Table of density, Debye temperature and Poisson's ratio for crystals that contain arsenic

The following 14 crystals that contain arsenic are shown with density, Debye temperature and Poisson's ratio. The calculations used WC and were run in SIESTA 5.4.2. Unlike the other values, the mean atomic mass follows directly from the formula.

| crystal | structure | mean atomic mass (u) | density (g/cm³) | elastic Debye temperature (K) | Poisson's ratio |
|---|---|---|---|---|---|
| Ca6Sb2AsN | Fm-3m | 57.3 | 3.59 | 342.4 | 0.213 |
| CaMg2As2 | P-3m1 | 47.7 | 3.41 | 384.3 | 0.214 |
| Sr2AsBr | R-3m | 82.5 | 4.27 | 221.7 | 0.251 |
| Al2AsP | R3m | 40.0 | 3.01 | 441.7 | 0.269 |
| NbAs | I4_1md | 83.9 | 7.98 | 426.9 | 0.275 |
| ZnSiAs2 | I-42d | 60.8 | 4.68 | 365.6 | 0.275 |
| ZnGeAs2 | I-42d | 72.0 | 5.24 | 318.7 | 0.277 |
| ZrAs | rock salt | 83.1 | 6.93 | 382.9 | 0.282 |
| In6SbAs2P3 | P31m | 87.8 | 5.18 | 246.9 | 0.302 |
| MgSiAs2 | I-42d | 50.6 | 3.53 | 317.1 | 0.312 |
| MgSnAs2 | I-42d | 73.2 | 4.32 | 240.3 | 0.320 |
| In2BiAs | P-4m2 | 128.4 | 6.38 | 174.3 | 0.322 |
| MgHgSn2As4 | I-4 | 95.3 | 5.55 | 210.2 | 0.327 |
| MgHgPb2As4 | I-4 | 117.4 | 6.48 | 169.8 | 0.341 |

Of these crystals, MgHgPb2As4 has the highest Poisson's ratio, at 0.341. Ca6Sb2AsN has the lowest Poisson's ratio, at 0.213. A higher Debye temperature goes with a lower Poisson's ratio in most cases here. ZrAs and Sr2AsBr go against this. The Debye temperature of ZrAs is higher, 382.9 K against 221.7 K. Yet its Poisson's ratio is higher, 0.282 against 0.251. The Debye temperature of CaMg2As2 (384.3 K) is close to that of ZrAs (382.9 K). The Poisson's ratio, though, is 0.214 for CaMg2As2 and 0.282 for ZrAs.

Calculations of this kind do not show whether all of these crystals can be made. Some exist only on paper.